This table holds lattice parameter c, mean nearest-neighbour distance and density of states near the Fermi level for 11 crystals of space group P4/nmm. The values come from WC calculations run in GPAW 26.7.0. The column for mean atomic mass is taken from the formula, not from the calculations.

| crystal | c (Å) | mean atomic mass (u) | mean nearest-neighbour distance (Å) | DOS within 0.2 eV of the Fermi level (states/eV per atom) |
|---|---|---|---|---|
| SrMgSi | 7.506 | 46.7 | 2.9564 | 0.101 |
| BaMgSi | 7.777 | 63.2 | 3.0097 | 0.126 |
| CaBe2Ge2 | 9.827 | 40.7 | 2.4768 | 0.133 |
| Be2CdGe2 | 10.226 | 55.1 | 2.4620 | 0.206 |
| RbMnBi | 8.633 | 116.5 | 3.1120 | 0.693 |
| RbMnSb | 8.525 | 87.4 | 3.0116 | 0.700 |
| AgPt | 8.184 | 151.5 | 2.7797 | 0.869 |
| TiGa | 8.108 | 58.8 | 2.8144 | 0.920 |
| TiAl | 8.185 | 37.4 | 2.8091 | 0.928 |
| TiSi | 8.191 | 38.0 | 2.6869 | 1.036 |
| PtRh | 7.775 | 149.0 | 2.6874 | 1.689 |

The densities of states near the Fermi level do not follow the mean nearest-neighbour distances in any recognisable pattern.